# Calculated lattice parameter c and mean nearest-neighbour distance of crystals of the WC type

The following table gives the lattice parameter c and mean nearest-neighbour distance of 12 crystals of the WC type, as calculated with vdW-DF-C09 in SIESTA. The mean atomic mass required no calculation of the crystal and was obtained from the formula alone.

| crystal | c (Å) | mean nearest-neighbour distance (Å) | mean atomic mass (u) |
|---|---|---|---|
| MoC | 2.82 | 2.1883 | 53.98 |
| WC | 2.84 | 2.1983 | 97.93 |
| NbC | 2.87 | 2.2649 | 52.46 |
| MnCo | 4.23 | 2.4088 | 56.94 |
| MoP | 3.20 | 2.4514 | 63.46 |
| WP | 3.21 | 2.4595 | 107.41 |
| TaP | 3.33 | 2.5274 | 105.96 |
| MnRu | 4.53 | 2.5314 | 78.00 |
| NbP | 3.34 | 2.5343 | 61.94 |
| RhW | 4.42 | 2.7266 | 143.38 |
| RuW | 4.43 | 2.7312 | 142.45 |
| TiTa | 4.82 | 2.8908 | 114.41 |

Among these crystals, MoC had the smallest lattice parameter c (2.82 Å) and TiTa the largest (4.82 Å). On the whole, the mean nearest-neighbour distance increased with the lattice parameter c, so that crystals with a larger lattice parameter c mostly had a larger mean nearest-neighbour distance. This did not hold for MnCo and WP. The lattice parameter c of MnCo, 4.23 Å, exceeded that of WP, 3.21 Å, but the mean nearest-neighbour distance of MnCo was smaller, at 2.4088 Å against 2.4595 Å. MnRu and RhW also departed from the tendency: the lattice parameter c of MnRu was larger (4.53 Å compared with 4.42 Å), but its mean nearest-neighbour distance (2.5314 Å) was smaller than the mean nearest-neighbour distance of RhW (2.7266 Å).